**Crystals that contain germanium: density, extinction coefficient at 193 nm and volume per atom**

This screening covers 7 crystals that contain germanium. For each crystal, the density, extinction coefficient at 193 nm and volume per atom were computed at the r2SCAN+rVV10 level using VASP.

| crystal | structure | density (g/cm³) | extinction coefficient at 193 nm | volume per atom (Å³) |
|---|---|---|---|---|
| PdGeS3 | C2/m | 4.282 | 1.5 | 21.35 |
| Mg2ZnGe3O6 | Pm | 4.580 | 1.3 | 12.93 |
| Ge2O3 | R-3 | 4.881 | 0.9 | 13.15 |
| ZnGeSe | P3m1 | 6.215 | 1.7 | 19.32 |
| PdGeO3 | C2/m | 6.262 | 1.3 | 12.04 |
| CdGeSe | P3m1 | 6.486 | 1.8 | 22.53 |
| Lu2Ge2O5 | P-3m1 | 7.614 | 1.2 | 13.94 |

There is a tendency for extinction coefficient at 193 nm and volume per atom to move in the same direction. Crystals with a higher extinction coefficient at 193 nm mostly show a larger volume per atom. The trend does not hold for PdGeO3 and Ge2O3. PdGeO3 has a higher extinction coefficient at 193 nm than Ge2O3 (1.3 and 0.9). Its volume per atom of 12.04 Å³ is still smaller than the 13.15 Å³ of Ge2O3.